Using Quantum ESPRESSO with PBEsol, the defect formation energy and density of states near the Fermi level were calculated for 9 oxygen vacancies, and the results are collected in the table below.

| crystal | crystal structure | defect | defect formation energy (eV) | DOS within 0.4 eV of the Fermi level (states/eV per atom) |
|---|---|---|---|---|
| Sr2CaTa3O9 | P4/mmm | O vacancy (site 1 of 4), cell of 29 atoms | 6.083 | 0.28 |
| Zr4Al2CO | P-3m1 | O vacancy, cell of 31 atoms | 5.253 | 0.53 |
| Hf2CO | R-3m | O vacancy, cell of 27 atoms | 4.609 | 0.29 |
| VPbO3 | P4mm | O vacancy (1-fold site), cell of 29 atoms | 4.517 | 0.42 |
| BaSrRu2O6 | Amm2 | O vacancy (site 3 of 4), cell of 29 atoms | 3.567 | 0.60 |
| IrMoO5 | Amm2 | O vacancy (next to 1 Ir and 1 Mo), +1.2% biaxial strain in the (001) plane, cell of 27 atoms | 3.486 | 0.37 |
| ZnCuO2 | P3m1 | O vacancy (next to 1 Cu and 3 Zn), cell of 35 atoms | 2.758 | 0.52 |
| PtRhO4 | Cmmm | O vacancy (next to 2 Pt and 1 Rh), cell of 23 atoms | 2.653 | 0.63 |
| Zr3O | P6_322 | O vacancy, cell of 23 atoms | 0.093 | 0.74 |

The O vacancy in Zr3O has the highest density of states near the Fermi level in the table (0.74 states/eV per atom), while the lowest density of states near the Fermi level belongs to the O vacancy in Sr2CaTa3O9 (0.28 states/eV per atom). Crystals with a higher defect formation energy mostly have a lower density of states near the Fermi level, although this is a tendency and not a strict rule. The O vacancy in Zr4Al2CO and the O vacancy in IrMoO5 go against this tendency. The O vacancy in Zr4Al2CO has the higher defect formation energy of the two (5.253 eV against 3.486 eV), but its density of states near the Fermi level (0.53 states/eV per atom) is higher than that of the O vacancy in IrMoO5 (0.37 states/eV per atom). The O vacancy in BaSrRu2O6 and the O vacancy in ZnCuO2 also go against the tendency. Although the O vacancy in BaSrRu2O6 has a higher defect formation energy than the O vacancy in ZnCuO2, at 3.567 eV versus 2.758 eV, the density of states near the Fermi level of the O vacancy in BaSrRu2O6 is higher, with 0.60 states/eV per atom against 0.52 states/eV per atom for the O vacancy in ZnCuO2.

The defect energies are for neutral defects, with atoms exchanged with the pure elements.